Below are calculated values for 11 crystals that contain indium. The table gives the density, mean nearest-neighbour distance and formation energy, computed with AM05 in SIESTA. The calculations do not give the mean atomic mass. It is derived from the formula of each crystal.

\begin{tabular}{lrrrrr}
\hline
crystal & structure & mean atomic mass (u) & density (g/cm³) & mean nearest-neighbour distance (Å) & formation energy (eV/atom) \\
\hline
InCuSeS & I2\_12\_12\_1 & 72.3 & 5.219 & 2.39 & -0.407 \\
InNi9Sn2 & P-6m2 & 73.4 & 9.092 & 2.47 & 0.391 \\
InCu2Au & P-3m1 & 109.7 & 11.517 & 2.69 & 0.171 \\
LiInS & P4/mmm & 51.3 & 3.866 & 2.55 & -0.574 \\
KInTe2 & I4/mcm & 102.3 & 4.860 & 3.06 & -0.735 \\
AlGa2InO6 & R3 & 37.7 & 6.077 & 1.95 & -2.041 \\
InPbI3 & Cmcm & 140.5 & 5.832 & 3.25 & -0.839 \\
GaIn10Ge & C2 & 107.5 & 7.158 & 3.21 & 0.052 \\
InCu2 & C2/m & 80.6 & 9.136 & 2.55 & 0.072 \\
In3Sb2As & I-4m2 & 110.5 & 5.530 & 2.76 & -0.125 \\
In4Sb2AsP & Pc & 101.1 & 5.363 & 2.66 & -0.128 \\
\hline
\end{tabular}

As a tendency, the mean atomic mass is higher in crystals whose mean nearest-neighbour distance is larger. Compare KInTe2 with InCu2Au. The mean nearest-neighbour distance is 3.06 Å for KInTe2 and 2.69 Å for InCu2Au. The mean atomic mass is 102.3 u for KInTe2 and 109.7 u for InCu2Au, so it is lower for the crystal with the larger mean nearest-neighbour distance. The largest mean nearest-neighbour distance belongs to InPbI3, at 3.25 Å. The smallest belongs to AlGa2InO6, at 1.95 Å.